### Maximum zone-centre phonon frequency without LO shift and mean nearest-neighbour distance for crystals of two elements

Calculated maximum zone-centre phonon frequency without LO shift and mean nearest-neighbour distance of 10 crystals of two elements are given below. Method: SevenNet-0+D3(BJ). Program: SevenNet.

| crystal | max. phonon at Γ, no LO shift (cm⁻¹) | mean nearest-neighbour distance (Å) |
|---|---|---|
| CO2 (Pbcn) | 2371 | 1.1748 |
| Rh2O3 (R-3c) | 517 | 2.0426 |
| GaS (R-3m) | 337 | 2.3397 |
| GaP (wurtzite) | 328 | 2.3539 |
| SiSe2 (CdI2 type) | 412 | 2.4735 |
| HfSe2 (CdI2 type) | 204 | 2.6702 |
| AsI3 (R-3) | 184 | 2.6942 |
| Sb2Se3 (Pnma) | 193 | 2.7132 |
| NaCl (rock salt) | 170 | 2.7899 |
| Ca2Si (Pnma) | 251 | 3.0024 |

- Maximum zone-centre phonon frequency without LO shift: maximum 2371 cm⁻¹ (CO2), minimum 170 cm⁻¹ (NaCl).
- In most cases, the larger the mean nearest-neighbour distance, the lower the maximum zone-centre phonon frequency without LO shift.
- Against the tendency: mean nearest-neighbour distance 3.0024 Å for Ca2Si and 2.6942 Å for AsI3, maximum zone-centre phonon frequency without LO shift 251 cm⁻¹ and 184 cm⁻¹. The maximum zone-centre phonon frequency without LO shift of Ca2Si is thus higher despite its larger mean nearest-neighbour distance.